Band gaps for a set of crystals that contain tin

r2SCAN calculations in VASP gave the band gaps listed here for 11 crystals that contain tin. The geometries come from an earlier relaxation with r2SCAN+D3(BJ). The mean atomic mass follows directly from the formula. Calculations of this kind leave open whether all these crystals can be made. Some are known only on paper.

| crystal | band gap (eV) | mean atomic mass (u) |
|---|---|---|
| SnTe2 (P6_3mc) | 0.00 | 124.6 |
| SnSe2 (R3m) | 0.00 | 92.2 |
| SnSe2 (P6_3mc) | 0.76 | 92.2 |
| SnSeS (P6_3mc) | 1.05 | 76.6 |
| HfSn2SeS5 (P3m1) | 1.07 | 72.8 |
| ZrSnSe2S2 (P3m1) | 0.87 | 72.0 |
| SnS2 (P6_3mc) | 1.60 | 60.9 |
| MgSn5O6 (P4mm) | 0.56 | 59.5 |
| CuSnO2 (P4mm) | 0.00 | 53.6 |
| SnO2 (P6_3mc) | 2.37 | 50.2 |
| ZnCu2SnO4 (P4mm) | 0.00 | 46.9 |

In the series SnO2 2.37 eV, SnS2 1.60 eV, SnSe2 (P6_3mc) 0.76 eV, SnTe2 0.00 eV, one element moves down its group and the band gap falls at each step. Sorting by band gap gives no clear order in mean atomic mass.